### Crystals of space group Cm: band gap, formation energy, effective hole mass and mean nearest-neighbour distance

In VASP, with r2SCAN, the band gap, formation energy, effective hole mass and mean nearest-neighbour distance were calculated for 12 crystals of space group Cm, and the table reports the results.

| crystal | band gap (eV) | formation energy (eV/atom) | hole mass (mₑ) | mean nearest-neighbour distance (Å) |
|---|---|---|---|---|
| Ge2Sn2TeSe3 | 0.464 | -0.244 | 0.24 | 2.74 |
| Al4Ga2Sb5As | 0.826 | -0.281 | 0.17 | 2.60 |
| AlGa4SbAs4 | 0.720 | -0.428 | 0.26 | 2.47 |
| Al2In3As3P2 | 1.350 | -0.489 | 0.21 | 2.45 |
| Cd2PbTe2Se | 1.436 | -0.541 | 0.54 | 2.77 |
| Cd6Te5Se | 1.015 | -0.586 | 0.26 | 2.78 |
| Zn3HgTeSe3 | 0.859 | -0.600 | 0.25 | 2.51 |
| Zn2Cd3HgS6 | 1.353 | -0.734 | 0.40 | 2.42 |
| YAl4Ga3N8 | 2.794 | -1.211 | 3.14 | 1.92 |
| Zn5CdO6 | 0.876 | -1.560 | 0.50 | 1.99 |
| Y3Sc2AlN6 | 0.719 | -1.849 | 0.46 | 2.22 |
| Mg3Zn3Cd2O8 | 1.049 | -1.981 | 1.04 | 1.99 |

At 3.14 mₑ, the effective hole mass of YAl4Ga3N8 is the largest in the set. That of Al4Ga2Sb5As, 0.17 mₑ, is the smallest. In general, a higher formation energy goes with a smaller effective hole mass in this table.

With a formation energy of -0.541 eV/atom, Cd2PbTe2Se exceeds Zn2Cd3HgS6 (-0.734 eV/atom) in this respect, yet the effective hole mass of Cd2PbTe2Se, 0.54 mₑ, is larger than that of Zn2Cd3HgS6, 0.40 mₑ. The 3 crystals that contain gallium have a mean effective hole mass of 1.19 mₑ, the others one of 0.43 mₑ.